# Calculated lattice parameter b, formation energy and lattice parameter c for crystals of space group C222 that contain silver

None of the values in this table are measured. The lattice parameter b, formation energy and lattice parameter c of these 6 crystals of space group C222 that contain silver come from LDA calculations carried out in VASP.

```
crystal      b (Å)  formation energy (eV/atom)   c (Å)
Mg3Cu3Ag2   8.0724                       −0.07  5.4147
Li2AgAu5    8.1298                       −0.35  5.5253
Mg3Cu2Ag3   8.3967                       −0.12  5.4477
Mg3CuAg4    8.4587                       −0.16  5.5207
Mg3Ag5      8.5271                       −0.22  5.6075
AgAuSn8    11.6681                       −0.06  6.4762
```

A larger lattice parameter c usually goes with a larger lattice parameter b in this table. This is a tendency, and it has exceptions. Li2AgAu5 and Mg3Cu2Ag3 run against this: Li2AgAu5 has the larger lattice parameter c (5.5253 Å against 5.4477 Å), yet its lattice parameter b is smaller (8.1298 Å against 8.3967 Å).